For 8 elemental crystals, the density, volume per atom, Drude plasma energy and density of states near the Fermi level were calculated in VASP 6.6.1 with PBE+rVV10L, and the table collects the results.

| crystal | structure | density (g/cm³) | volume per atom (Å³) | Drude plasma energy (eV) | DOS within 0.2 eV of the Fermi level (states/eV per atom) |
|---|---|---|---|---|---|
| Mo | bcc | 10.17 | 15.7 | 8.588 | 0.6 |
| Nb | bcc | 8.48 | 18.2 | 9.178 | 1.6 |
| Ag | hcp | 10.26 | 17.5 | 8.991 | 0.3 |
| Y | hcp | 4.57 | 32.3 | 3.994 | 2.0 |
| Re | hcp | 20.80 | 14.9 | 7.527 | 0.8 |
| W | bcc | 19.02 | 16.1 | 7.467 | 0.4 |
| Os | hcp | 22.25 | 14.2 | 8.380 | 0.6 |
| Mg | hcp | 1.77 | 22.8 | 7.714 | 0.4 |

The Drude plasma energy ranged from 3.994 eV for Y to 9.178 eV for Nb. The Drude plasma energy and the density of states near the Fermi level did not appear to be related in any clear way here.